**Band gaps of crystals that contain tin**

The table lists the band gaps of 13 crystals that contain tin, calculated with SCAN in VASP. All structures were relaxed with PBEsol before these calculations. We obtain the mean atomic mass from the formula, not from the calculations.

| crystal | mean atomic mass (u) | band gap (eV) |
|---|---|---|
| ZnSnO3 (R-3) | 46 | 1.97 |
| Al3InSn2O8 (Cm) | 40 | 1.66 |
| Si3Ge5Sn2 (I-4m2) | 68 | 0.30 |
| SrSnO3 (P4/mbm) | 51 | 2.38 |
| BaSnO3 (cubic perovskite) | 61 | 1.49 |
| ZrTi2SnO8 (Pmm2) | 36 | 2.79 |
| ZrSnSe2S2 (Cmm2) | 72 | 0.00 |
| HfSnO4 (Cmmm) | 60 | 2.90 |
| SiGeSn2O8 (Imm2) | 39 | 2.27 |
| Si2GeSn (P2_1/m) | 62 | 0.40 |
| AlAg2Sn (P-6m2) | 90 | 0.00 |
| SnS2 (I4/m) | 61 | 0.62 |
| Ba2ZrSnS6 (P4/mmm) | 68 | 0.00 |

The table shows a tendency for the band gap to decrease as the mean atomic mass increases. HfSnO4 breaks the pattern relative to Al3InSn2O8. Its mean atomic mass is higher (60 u against 40 u), and still its band gap is larger (2.90 eV against 1.66 eV). Compare HfSnO4 and SnS2: similar mean atomic masses (60 u, 61 u), clearly different band gaps (2.90 eV, 0.62 eV). Of the crystals, 7 contain oxygen. Their mean band gap is 2.21 eV, compared with 0.22 eV for the rest.